We calculated the maximum atomic spin moment and volume per atom of 7 crystals of space group C2 with PBE+U in VASP 6.6.1. The table reports the results.

\begin{tabular}{lrr}
\hline
crystal & max. spin moment of an atom (μB) & volume per atom (Å³) \\
\hline
Y3V2Sb3O14 & 2.71 & 12.74 \\
Sr4Cr6WO16 & 2.88 & 17.85 \\
Mn4O3F9 & 3.85 & 12.26 \\
Li4Cr3FeO8 & 4.26 & 9.22 \\
Mg2Mn9ZnO16 & 4.55 & 11.44 \\
Li4Mn3Cu2F18 & 3.83 & 11.70 \\
Ca6Y2Co4O15 & 3.00 & 14.12 \\
\hline
\end{tabular}

The maximum atomic spin moment and the volume per atom broadly run in opposite directions. Compare Sr4Cr6WO16 with Y3V2Sb3O14. The maximum atomic spin moment is 2.88 μB for Sr4Cr6WO16 and 2.71 μB for Y3V2Sb3O14. The volume per atom, however, is 17.85 Å³ for Sr4Cr6WO16 and 12.74 Å³ for Y3V2Sb3O14, so it is larger for Sr4Cr6WO16. The maximum atomic spin moment is largest for Mg2Mn9ZnO16 (4.55 μB). It is smallest for Y3V2Sb3O14 (2.71 μB). The 3 crystals that contain manganese have a mean maximum atomic spin moment of 4.08 μB. The others average 3.21 μB.